Table of longitudinal speed of sound, volume per atom and transverse speed of sound for crystals of space group R3m that contain sulfur

The table below lists the longitudinal speed of sound, volume per atom and transverse speed of sound of 15 crystals of space group R3m that contain sulfur, all calculated with SevenNet-l3i5 in SevenNet 0.13.0.

| crystal | longitudinal speed of sound (km/s) | volume per atom (Å³) | transverse speed of sound (km/s) |
|---|---|---|---|
| MgZn3Se2S2 | 4.669 | 22.650 | 2.291 |
| Zn7Se5S2 | 4.407 | 22.654 | 2.209 |
| MgPbSeS | 3.867 | 24.050 | 2.109 |
| ZrHf2SnS8 | 4.185 | 21.067 | 2.087 |
| Zn5Te4S | 3.765 | 27.716 | 1.941 |
| MgCd3Se2S2 | 3.945 | 27.232 | 1.895 |
| Sn4TeS7 | 3.474 | 25.741 | 1.893 |
| Zn5Hg2TeS6 | 3.928 | 23.405 | 1.848 |
| MgCd3Se3S | 3.824 | 28.256 | 1.846 |
| AlTlSeS | 3.446 | 22.847 | 1.827 |
| CdSnSeS | 3.611 | 24.312 | 1.772 |
| GaHgSbS | 3.046 | 28.594 | 1.634 |
| Zn2Hg3Se2S3 | 3.387 | 25.668 | 1.585 |
| Zn2Hg2TeSe2S | 3.194 | 27.582 | 1.547 |
| MgHg3Se2S2 | 3.184 | 27.943 | 1.501 |

A higher longitudinal speed of sound is usually found in the crystals with a higher transverse speed of sound, although not in every case. An example that breaks the trend is Zn5Te4S, which has a higher transverse speed of sound than Zn5Hg2TeS6 (1.941 km/s and 1.848 km/s) but a longitudinal speed of sound that is lower (3.765 km/s and 3.928 km/s). Sorted from the highest longitudinal speed of sound to the lowest longitudinal speed of sound, the list starts with MgZn3Se2S2 at 4.669 km/s and ends with GaHgSbS at 3.046 km/s. A clear example of a group trend is MgZn3Se2S2 4.669 km/s, MgCd3Se2S2 3.945 km/s, MgHg3Se2S2 3.184 km/s: one element moves down its group, and with each step the longitudinal speed of sound goes down.